### Calculated maximum zone-centre phonon frequency without LO shift, shear modulus and longitudinal speed of sound of crystals that contain chromium

This table collects the calculated maximum zone-centre phonon frequency without LO shift, shear modulus and longitudinal speed of sound of 18 crystals that contain chromium. All values come from MACE-MPA-0 calculations carried out in MACE.

```
crystal      structure  max. phonon at Γ, no LO shift (cm⁻¹)  shear modulus (GPa)  longitudinal speed of sound (km/s)
Ti2VCrC4          C2/m                                690.41               190.47                               9.874
CrC          rock salt                                187.36               124.37                               8.868
Ta2NbV2CrC4         Pm                                680.30               120.31                               6.704
VCr2WN4           P3m1                                551.11               117.50                               6.824
TiVCrN3           P3m1                                508.48               108.48                               8.019
CrAlMoC         P6_3mc                                492.19                98.31                               7.007
Ti4CrAlN2        P-6m2                                503.70                92.30                               7.575
TiCrC             P3m1                                500.06                85.01                               7.448
CrFeNiCu          P4mm                                253.34                66.24                               5.549
CrIn2TeO8         Cmmm                                702.22                65.37                               6.259
CrFeO3             R32                                449.17                64.07                               6.291
CrCoRuSi         F-43m                                276.76                60.19                               6.046
MnCrO4          P2_1/m                                557.92                55.51                               6.307
Cr4MoN5           R-3m                                459.65                50.71                               5.819
Hf4Cr2BN         P-3m1                                391.27                41.74                               3.727
LiCr4AlS8        F-43m                                396.68                33.27                               6.239
Cr3PO7             R3m                               1032.45                31.02                               6.949
MnCrSe2           Imm2                                191.02                24.61                               3.974
```

On the whole, a higher longitudinal speed of sound goes with a higher shear modulus. Cr3PO7 is an exception: its longitudinal speed of sound is higher than that of CrFeNiCu (6.949 km/s against 5.549 km/s), yet its shear modulus is lower (31.02 GPa against 66.24 GPa). The comparison of Ti4CrAlN2 with Ta2NbV2CrC4 gives a further exception. The longitudinal speed of sound is 7.575 km/s for Ti4CrAlN2 and 6.704 km/s for Ta2NbV2CrC4, so Ti4CrAlN2 has the higher longitudinal speed of sound, yet its shear modulus of 92.30 GPa is lower than the value of 120.31 GPa for Ta2NbV2CrC4. Compare CrAlMoC and Cr3PO7: the longitudinal speed of sound differs little (7.007 km/s against 6.949 km/s), while the shear modulus differs markedly (98.31 GPa against 31.02 GPa). Averaged over the 4 crystals that contain vanadium, the shear modulus is 134.19 GPa. For the others the mean is 63.77 GPa.